**Calculated mean nearest-neighbour distance, formation energy and band gap for crystals of three elements**

This table lists the mean nearest-neighbour distance, formation energy and band gap of 6 crystals of three elements, calculated with rVV10 in Quantum ESPRESSO. The column of mean atomic mass is computed from composition, not from the calculations.

| crystal | mean atomic mass (u) | mean nearest-neighbour distance (Å) | formation energy (eV/atom) | band gap (eV) |
|---|---|---|---|---|
| Si7Ge2C5 (R3m) | 28.71 | 1.986 | 0.09 | 0.0 |
| SiPbP2 (R3m) | 74.31 | 2.375 | 0.06 | 0.1 |
| NbGaN2 (P3m1) | 47.66 | 2.019 | -0.49 | 0.0 |
| VWN2 (P-6m2) | 65.70 | 2.144 | -0.74 | 0.0 |
| ScInN2 (R-3m) | 46.95 | 2.297 | -0.88 | 1.8 |
| Sc2Ge2S5 (P-3m1) | 43.94 | 2.629 | -1.28 | 1.1 |

Sc2Ge2S5 shows the largest mean nearest-neighbour distance in the set, 2.629 Å, while Si7Ge2C5 shows the smallest, 1.986 Å. The mean nearest-neighbour distance and the band gap broadly increase together: where the mean nearest-neighbour distance is larger, the band gap is usually larger. One case that departs from this is SiPbP2, whose mean nearest-neighbour distance of 2.375 Å exceeds the 2.297 Å of ScInN2, while its band gap of 0.1 eV is smaller than the 1.8 eV of ScInN2.